## Films that contain cadmium: minimum direct gap and electron affinity

The table lists minimum direct gap and electron affinity for 16 films that contain cadmium, calculated with LDA in CP2K. Prior to these calculations, all structures were relaxed with PBEsol.

```
crystal             crystal structure    film  minimum direct gap (eV)  electron affinity (eV)
CdTe(11-20)                  wurtzite   4.6 Å                    2.404                   3.323
MgCdSeS(11-20)                    R3m   4.2 Å                    2.575                   3.788
MgCd2Se3(100)                   I-4m2   4.3 Å                    2.151                   3.898
Zn4CdSe5(11-20)                   R3m   6.1 Å                    1.767                   3.971
Cd3HgTe4(010)                      Cm   9.2 Å                    1.436                   4.014
Zn3Cd2Se2S3(11-20)                R3m   6.0 Å                    2.033                   4.032
Zn3Cd2SeS4(11-20)                 R3m   5.9 Å                    1.885                   4.081
CdPbTe2(11-20)                   R-3m   4.4 Å                    1.344                   4.167
MgCd2AsP(11-20)                  P3m1   4.2 Å                    0.917                   4.176
Zn3CdHgSe5(100)                  Imm2   6.2 Å                    1.213                   4.205
Cd5TeS4(11-20)                    R3m   8.4 Å                    1.358                   4.433
CdHg2S3(11-20)                   P3m1   8.3 Å                    0.949                   4.827
Cd2SnO4(010)                     Pbam   5.0 Å                    0.846                   5.197
CdF2(110)                    fluorite  15.2 Å                    2.798                   5.199
Zn3CdO4(11-20)                   P3m1   8.2 Å                    0.932                   5.308
ZnCdO2(11-20)                    P3m1   8.4 Å                    0.723                   5.395
```

The largest minimum direct gap in the table belongs to CdF2(110) (2.798 eV), the smallest to ZnCdO2(11-20) (0.723 eV). Minimum direct gap and electron affinity tend to move in opposite directions in this table. The tendency does not hold for CdF2(110) compared with Cd3HgTe4(010). Although the minimum direct gap of CdF2(110) is larger (2.798 eV against 1.436 eV), its electron affinity, 5.199 eV, is larger than the 4.014 eV of Cd3HgTe4(010). Splitting the table into the 3 crystals that contain oxygen and the remainder gives mean minimum direct gaps of 0.834 eV and 1.756 eV, respectively.